Computed Young's modulus, formation energy and Debye temperature for a set of crystals of three elements

This table summarises the Young's modulus, formation energy and Debye temperature of 6 crystals of three elements. Each value comes from a PBEsol+SOC calculation run in the unnamed code.

| crystal | structure | Young's modulus (GPa) | formation energy (eV/atom) | elastic Debye temperature (K) |
|---|---|---|---|---|
| MgCuBi | half-Heusler | 76 | -0.107 | 234.3 |
| InAuTe2 | I-42d | 43 | -0.158 | 155.0 |
| GaAuTe2 | I-42d | 54 | -0.165 | 179.8 |
| LiMgBi | half-Heusler | 41 | -0.280 | 192.7 |
| KMgBi | P4/nmm | 32 | -0.482 | 171.7 |
| CsMgBi | P4/nmm | 25 | -0.505 | 135.7 |

The Young's modulus ranges from 25 GPa for CsMgBi to 76 GPa for MgCuBi. There is a broad tendency for a higher Young's modulus to go with a higher formation energy. For GaAuTe2 and InAuTe2 the pattern is reversed: GaAuTe2 has the higher Young's modulus (54 GPa vs 43 GPa) but the lower formation energy (-0.165 eV/atom vs -0.158 eV/atom).